## Calculated minimum direct gaps for crystals of space group I-4m2

For 10 crystals of space group I-4m2, minimum direct gaps as calculated with PBE using Elk. Geometries come from a relaxation with PBEsol. The mean atomic mass is not a calculated result. It follows from the formula.

```
crystal	minimum direct gap (eV)	mean atomic mass (u)
HfTiO4	2.549	48.4
SiGe	0.563	50.4
Si2Sn	0.307	58.3
SrLiGaP2	0.891	45.2
HfGeO4	3.434	52.5
Ca4SbBr2N	1.510	57.0
YTaO4	3.140	55.6
Si5Sn	0.297	43.2
CaLiGaP2	0.787	35.7
Si2GeC3	2.129	27.5
```

The largest minimum direct gap belongs to HfGeO4 at 3.434 eV, the smallest minimum direct gap to Si5Sn at 0.297 eV. Between mean atomic mass and minimum direct gap there is no clear trend in these data. Crystals that contain oxygen (3 of them) average 3.041 eV in minimum direct gap, against 0.926 eV for the others.